The following density of states near the Fermi level, transverse speed of sound, product of resistivity and mean free path and Drude plasma energy of 8 crystals of four elements come from calculations I ran in the unnamed plane-wave code with r2SCAN.

```
crystal            DOS within 0.2 eV of the Fermi level (states/eV per atom)  transverse speed of sound (km/s)  resistivity × mean free path (×10⁻¹⁶ Ω m²)  Drude plasma energy (eV)
Nb2WCN2 (P3m1)                                                           0.1                             4.725                                        53.4                      1.69
Zr2HfCN2 (I4/mmm)                                                        0.2                             4.492                                        10.2                      6.79
HfVWC2 (R3m)                                                             0.3                             3.606                                        15.7                      4.24
TaWMoAs3 (P3m1)                                                          0.5                             3.140                                        13.6                      4.19
TaRuWMo (F-43m)                                                          0.7                             2.893                                        10.1                      4.78
TaNbRuW (F-43m)                                                          0.4                             2.876                                        20.9                      3.52
CuPtIrRu (P3m1)                                                          1.0                             2.490                                         6.2                      6.32
TiAlCuW (F-43m)                                                          0.8                             2.392                                        21.2                      2.22
```

Of all entries, Nb2WCN2 shows the highest transverse speed of sound (4.725 km/s) and TiAlCuW the lowest (2.392 km/s). As a rule, a higher transverse speed of sound goes with a lower density of states near the Fermi level here, with some exceptions.

TaWMoAs3 goes against this. Its transverse speed of sound is higher than that of TaNbRuW (3.140 km/s against 2.876 km/s), yet its density of states near the Fermi level is higher (0.5 states/eV per atom against 0.4 states/eV per atom). The 3 crystals that contain carbon have a mean transverse speed of sound of 4.274 km/s, against 2.758 km/s for the others.